**Computed maximum gap near the Fermi level and maximum atomic spin moment across hydrogen interstitials**

This table collects 8 hydrogen interstitials. Their maximum gap near the Fermi level and maximum atomic spin moment were calculated with Quantum ESPRESSO 7.5 at the PBEsol level.

| crystal | crystal structure | defect | max. gap near the Fermi level (eV) | max. spin moment of an atom (μB) |
|---|---|---|---|---|
| WO3 | ReO3 type | H interstitial, cell of 33 atoms | 0.3 | 0.772 |
| Sr3AsCl3 | Pm-3m | H interstitial, cell of 29 atoms | 0.6 | 0.126 |
| Cr2O3 | R-3c | H interstitial, cell of 41 atoms | 0.9 | 2.418 |
| BaSe | rock salt | H interstitial, cell of 33 atoms | 1.0 | 0.371 |
| MgO | rock salt | H interstitial, cell of 33 atoms | 2.2 | 0.404 |
| BN | Cmc2_1 | H interstitial, +1.6% biaxial strain in the (11-20) plane, cell of 33 atoms | 2.9 | 0.143 |
| MgF2 | P4_2/mnm | H interstitial, cell of 25 atoms | 3.1 | 0.583 |
| Zr3TiO8 | I-42m | H interstitial, cell of 25 atoms | 3.3 | 0.347 |

We see no clear connection between maximum atomic spin moment and maximum gap near the Fermi level across these crystals. Of all entries, the H interstitial in WO3 has the smallest maximum gap near the Fermi level and the H interstitial in Zr3TiO8 the largest, at 0.3 eV and 3.3 eV respectively.